Ionisation energy, minimum direct gap and electron affinity of films that contain phosphorus

For 6 films that contain phosphorus we calculated the ionisation energy, minimum direct gap and electron affinity with BLYP, using VASP, and the results are collected in the following table. The geometries were not relaxed in this step, but earlier with PBEsol.

| crystal | crystal structure | film | ionisation energy (eV) | minimum direct gap (eV) | electron affinity (eV) |
|---|---|---|---|---|---|
| AlP(10-10) | wurtzite | 6.7 Å | 5.51 | 2.3 | 3.580 |
| Al2AsP(110) | – | 8 Å, P at the surface | 5.31 | 1.8 | 3.946 |
| Al2GaIn2P5(11-20) | R3m | 8.0 Å | 5.23 | 1.7 | 3.782 |
| In2AsP(11-20) | P3m1 | 6.3 Å | 5.07 | 1.3 | 3.962 |
| SiGeP2(010) | Cm | 3.5 Å | 4.76 | 1.1 | 4.155 |
| BeSnP2(110) | I-42d | 9.5 Å | 5.02 | 0.8 | 4.458 |

The electron affinity and the minimum direct gap mostly move in opposite directions here. The tendency does not hold everywhere. Compare Al2AsP(110) and Al2GaIn2P5(11-20): the electron affinity is 3.946 eV for Al2AsP(110) and 3.782 eV for Al2GaIn2P5(11-20), while the minimum direct gap is 1.8 eV for Al2AsP(110) and 1.7 eV for Al2GaIn2P5(11-20), so the minimum direct gap of Al2AsP(110) is larger.